# Calculated volume per atom, density of states near the Fermi level and formation energy of crystals of four elements

For this exercise we took 9 crystals of four elements and calculated their volume per atom, density of states near the Fermi level and formation energy with PBE, using VASP 6.6.1. The results are in the table.

| crystal | volume per atom (Å³) | DOS within 0.2 eV of the Fermi level (states/eV per atom) | formation energy (eV/atom) |
|---|---|---|---|
| HfNbMoC (P-6m2) | 15.65 | 0.8 | −0.1959 |
| CaCoSO (Cmcm) | 15.50 | 0.6 | −1.4011 |
| NaNb2BiO6 (P4mm) | 13.40 | 0.4 | −2.0911 |
| ZrInCuBi (P4/nmm) | 21.45 | 0.4 | −0.1148 |
| Zr4Al2CN (P-3m1) | 16.97 | 0.4 | −0.9134 |
| HfTaNbN3 (I4mm) | 11.15 | 0.3 | −1.2256 |
| CoNiMoSi6 (Imm2) | 14.01 | 0.3 | −0.2424 |
| Ga3InSb2P2 (Pm) | 26.52 | 0.0 | −0.1616 |
| Y2AlBN4 (Pmm2) | 12.63 | 0.0 | −0.7930 |

The largest volume per atom in the table belonged to Ga3InSb2P2, with 26.52 Å³, and the smallest to HfTaNbN3, with 11.15 Å³. As a rule, a larger volume per atom went along with a higher formation energy in this table. The rule was a tendency, and it had exceptions. The trend breaks for CaCoSO and Y2AlBN4. Although the volume per atom of CaCoSO is larger (15.50 Å³, compared with 12.63 Å³ for Y2AlBN4), the formation energy of CaCoSO is lower (−1.4011 eV/atom, compared with −0.7930 eV/atom). We found a further exception when we compared NaNb2BiO6 with HfTaNbN3. The volume per atom of NaNb2BiO6 was larger, at 13.40 Å³ against 11.15 Å³, while its formation energy was lower, at −2.0911 eV/atom against −1.2256 eV/atom. The mean volume per atom was 13.40 Å³ for the 3 crystals that contain niobium and 17.85 Å³ for all the others. We compared HfNbMoC and CaCoSO, which had nearly the same volume per atom: 15.65 Å³ and 15.50 Å³. Their formation energy came out clearly different, at −0.1959 eV/atom and −1.4011 eV/atom. Calculations like these did not tell us whether all of these crystals can actually be made. Some of them exist only on paper.